## Calculated band gaps for crystals of space group P3m1

The table below lists the band gaps of 8 crystals of space group P3m1, calculated with LDA in GPAW 26.7.0 with local orbitals. These calculations start from structures relaxed with rVV10. The mean atomic mass follows from the formula alone and is not computed.

```
crystal     band gap (eV)  mean atomic mass (u)
ScGe2SbS5           0.794                  52.5
W4Te7Se             0.497                 142.3
ScGe2SbTe5          0.427                 105.6
Mo4Te7Se            0.350                 113.0
MoSnSeS3            0.000                  65.0
Zr4Te7Se            0.000                 111.4
WSnSeS3             0.000                  79.6
ReSnSeS3            0.000                  80.0
```

No clear trend connects the band gap with the mean atomic mass for these crystals. Split the table into the 3 crystals that contain tin and the rest. The mean band gap is 0.000 eV for the first group and 0.414 eV for the second. Whether every crystal in the list can be made is not decided by such calculations. Some of them are purely hypothetical.